**Effective hole mass and band gap of sheets that contain tungsten**

The table below lists the effective hole mass and band gap of 6 sheets that contain tungsten, calculated with PBE in CP2K. The structures were not relaxed with the method used for these calculations. They come from an earlier relaxation with r2SCAN+D3(BJ).

```
crystal            form  hole mass (mₑ)  band gap (eV)
WMoSe2S2   single layer           0.484          1.623
WMo2Se3S3  single layer           0.542          1.612
W2TeSe3    single layer           0.440          1.447
WMoS4          2 layers           0.973          1.248
W2MoS6         2 layers           1.101          1.229
W3SeS5         2 layers           1.033          1.228
```

- There is a general trend for the effective hole mass to fall as the band gap rises, although it does not hold for every crystal.
- The trend has exceptions. WMoSe2S2 has a larger band gap than W2TeSe3 (1.623 eV against 1.447 eV), yet its effective hole mass, 0.484 mₑ, is larger than that of W2TeSe3, 0.440 mₑ.
- Of all the crystals in the table, W2MoS6 has the largest effective hole mass (1.101 mₑ) and W2TeSe3 has the smallest effective hole mass (0.440 mₑ).